Overview of density and formation energy for crystals that contain carbon

I've put the density and formation energy of 16 crystals that contain carbon into the table below. The figures come from SevenNet-0 calculations run in SevenNet 0.13.0. I worked out the mean atomic mass from each formula, so it isn't a product of the calculations.

| crystal | structure | density (g/cm³) | formation energy (eV/atom) | mean atomic mass (u) |
|---|---|---|---|---|
| ZrTaC | R3m | 10.20 | −0.64 | 94.73 |
| TaMoC2 | P4/mmm | 11.44 | −0.26 | 75.23 |
| Ti3AlC | Pm-3m | 4.15 | −0.63 | 36.52 |
| WMoSiC | P31m | 10.31 | −0.22 | 79.97 |
| TiNbInC | P6_3mc | 7.10 | −0.62 | 66.90 |
| TiCr2WC2 | P4mm | 9.14 | −0.40 | 59.95 |
| CaSc2CO2 | I4/mmm | 3.14 | −2.07 | 29.00 |
| Ta2NbCN2 | P3m1 | 12.13 | −0.72 | 82.47 |
| GeC | wurtzite | 5.76 | 0.41 | 42.32 |
| Hf2Ti2NbC4N | Imm2 | 8.93 | −1.05 | 60.77 |
| Nb4BCO2 | P-3m1 | 7.48 | −1.06 | 53.31 |
| BaSnCO | P3m1 | 5.80 | −0.60 | 71.01 |
| TaW3C2 | P6_3/mmc | 16.31 | 0.01 | 126.08 |
| Mn6Cd2CN | P4/mmm | 7.45 | −0.04 | 58.05 |
| Zr6C5N | P-3m1 | 6.60 | −1.02 | 51.78 |
| Si6PbC7 | R3m | 4.75 | 0.10 | 32.84 |

In most cases a higher mean atomic mass goes with a higher density, although there are exceptions. BaSnCO has a higher mean atomic mass than Nb4BCO2 (71.01 u against 53.31 u), but its density, 5.80 g/cm³, is lower than that of Nb4BCO2, 7.48 g/cm³. You might expect BaSnCO to be denser than Nb4BCO2, given its heavier atoms. It isn't, because they are spread out more (20.3 Å³ per atom against 11.8 Å³).